**The band gap, formation energy and refractive index of crystals of three elements**

The table below lists the band gap, formation energy and refractive index of 15 crystals of three elements, all calculated with r2SCAN+D3(BJ) in the unnamed code.

| crystal | structure | band gap (eV) | formation energy (eV/atom) | long-wavelength refractive index |
|---|---|---|---|---|
| ThGeO4 | I4_1/amd | 4.7 | -3.045 | 1.930 |
| BaWS4 | I4_1/a | 1.7 | -1.301 | 2.300 |
| CuBS2 | I-42d | 1.9 | -0.517 | 2.796 |
| HfGeO4 | I4_1/amd | 5.1 | -2.841 | 1.998 |
| Si3SnO8 | Immm | 4.7 | -2.558 | 1.862 |
| AlAgS2 | P3m1 | 2.4 | -0.910 | 2.617 |
| MgGeP2 | I-42d | 1.7 | -0.397 | 2.888 |
| Sr4CaO5 | I4/m | 3.9 | -3.080 | 1.879 |
| HfCdO3 | R-3 | 3.6 | -2.782 | 2.071 |
| MgSnO3 | R-3 | 3.6 | -2.371 | 1.886 |
| NbBO4 | I4_1/amd | 3.2 | -2.821 | 2.335 |
| PaYO4 | I4_1/amd | 3.2 | -4.065 | 2.238 |
| SnSiO4 | Cmmm | 3.1 | -2.292 | 1.930 |
| AlAgO2 | R-3m | 1.9 | -2.208 | 2.307 |
| AlAgSe2 | P3m1 | 1.5 | -0.642 | 2.860 |

A higher refractive index tends to go with a smaller band gap in this table. The comparison of HfGeO4 with Sr4CaO5 goes against the trend. With 1.998 to 1.879, HfGeO4 has the higher refractive index, but with 5.1 eV to 3.9 eV, its band gap is the larger of the two.